## Calculated effective electron mass and formation energy for crystals of space group R-3m

Below are 11 crystals of space group R-3m. For each, effective electron mass and formation energy were computed with PBEsol in the unnamed plane-wave code.

```
crystal      electron mass (mₑ)  formation energy (eV/atom)
Cu3AgO2                   0.826                      -0.328
Zr4HfO10                  0.819                      -3.480
Mg3ZnC4N8                 0.638                      -0.503
Cs4GeSnCl12               0.606                      -1.560
Ca2AuBrO2                 0.525                      -2.114
Cs4PdPt                   0.516                       0.079
GaCuO2                    0.472                      -1.377
Ca3Ta2O8                  0.449                      -2.977
K4BrCl3                   0.418                      -1.961
AgBiO2                    0.414                      -0.604
Ga4InN5                   0.226                      -0.052
```

Cs4PdPt has the highest formation energy in the table, 0.079 eV/atom. Zr4HfO10 has the lowest formation energy, -3.480 eV/atom. Formation energy and effective electron mass show no clear relation in this table.